The values below are surface energy and mean nearest-neighbour distance of 10 films that contain silver, computed with PBEsol as implemented in the unnamed plane-wave code.

```json
[
  {"crystal": "CoAgO2(11-20)", "crystal structure": "R-3m", "film": "8.5 Å", "surface energy (J/m²)": 1.5, "mean nearest-neighbour distance (Å)": 1.9091},
  {"crystal": "Ag2SiSe3(100)", "crystal structure": "Cmc2_1", "film": "12.0 Å", "surface energy (J/m²)": 0.1, "mean nearest-neighbour distance (Å)": 2.3644},
  {"crystal": "Al5NiCu2Ag2(010)", "crystal structure": "Cm", "film": "4.1 Å", "surface energy (J/m²)": 1.4, "mean nearest-neighbour distance (Å)": 2.4789},
  {"crystal": "Al2CuAg(11-20)", "crystal structure": "P-6m2", "film": "8.5 Å", "surface energy (J/m²)": 1.1, "mean nearest-neighbour distance (Å)": 2.4965},
  {"crystal": "AgBr(11-20)", "crystal structure": "wurtzite", "film": "4.4 Å", "surface energy (J/m²)": 0.1, "mean nearest-neighbour distance (Å)": 2.5707},
  {"crystal": "Ag2Te(010)", "crystal structure": "P2_1/c", "film": "4.4 Å", "surface energy (J/m²)": 0.3, "mean nearest-neighbour distance (Å)": 2.7076},
  {"crystal": "AlAg8(001)", "crystal structure": "I4/mmm", "film": "6.1 Å", "surface energy (J/m²)": 1.1, "mean nearest-neighbour distance (Å)": 2.7961},
  {"crystal": "ZrAg5(110)", "crystal structure": "P4/mmm", "film": "6.2 Å", "surface energy (J/m²)": 1.3, "mean nearest-neighbour distance (Å)": 2.8309},
  {"crystal": "AgAu(101)", "crystal structure": "P4/mmm", "film": "14.1 Å", "surface energy (J/m²)": 1.0, "mean nearest-neighbour distance (Å)": 2.8495},
  {"crystal": "ThAg2(11-20)", "crystal structure": "P6/mmm", "film": "9.6 Å", "surface energy (J/m²)": 1.5, "mean nearest-neighbour distance (Å)": 2.9029}
]
```

The data give no sign of a clear connection between surface energy and mean nearest-neighbour distance.